For 7 crystals of space group Fm-3m that contain lanthanum, the band gap and elastic constant C11 were calculated with r2SCAN using the unnamed plane-wave code, and the results are collected in the table below.

| crystal | band gap (eV) | C11 (GPa) |
|---|---|---|
| KLaHf2O6 | 3.2 | 374 |
| KLaZr2O6 | 3.0 | 348 |
| KLaSn2O6 | 2.3 | 329 |
| KLaTi2O6 | 2.2 | 358 |
| AcLa7 | 0.0 | 32 |
| BaLaZr2O6 | 0.0 | 322 |
| BaLaTi2O6 | 0.0 | 340 |

As one element is replaced by its heavier group neighbours (KLaTi2O6 2.2 eV, KLaZr2O6 3.0 eV, KLaHf2O6 3.2 eV), the band gap grows steadily. Crystals with a larger band gap tend to have a higher elastic constant C11 as well, although the relation is not strict. The tendency does not hold for KLaZr2O6 and KLaTi2O6. The band gap is 3.0 eV for KLaZr2O6 and 2.2 eV for KLaTi2O6, but the elastic constant C11 of KLaZr2O6, 348 GPa, is lower than the 358 GPa of KLaTi2O6. Separating the 4 crystals that contain potassium from the remainder gives mean values of the band gap of 2.7 eV and 0.0 eV, respectively.